Listed are 10 crystals of space group P-62m and their density, mean nearest-neighbour distance and density of states near the Fermi level. The calculations used PBEsol and were carried out in VASP 6.6.1. The mean atomic mass is given for reference. It is derived from the formula, not computed.

```
crystal    density (g/cm³)  mean nearest-neighbour distance (Å)  DOS within 0.2 eV of the Fermi level (states/eV per atom)  mean atomic mass (u)
Hf5Cd               13.148                               3.0797                                                      0.779                   167
Hf6Ga2Mo            12.435                               2.7755                                                      0.836                   145
LaPtSn              10.827                               2.9285                                                      0.294                   151
Zr3Fe4Sb2            8.358                               2.4789                                                      0.808                    82
Hf3As2S3             8.220                               2.5560                                                      0.167                    98
Hg2SnF6              7.274                               2.1355                                                      0.132                    70
La8S                 6.618                               3.2583                                                      1.338                   127
ZrAlNi               6.285                               2.5598                                                      0.531                    59
TiCrP                5.843                               2.3791                                                      0.529                    44
TiGaP                5.486                               2.5181                                                      0.706                    50
```

The mean nearest-neighbour distance ranges from 2.1355 Å for Hg2SnF6 to 3.2583 Å for La8S. As a rule here, the mean atomic mass is higher in crystals whose mean nearest-neighbour distance is larger. Not every crystal fits. La8S has the larger mean nearest-neighbour distance (3.2583 Å, against 2.9285 Å for LaPtSn) but the lower mean atomic mass (127 u, against 151 u).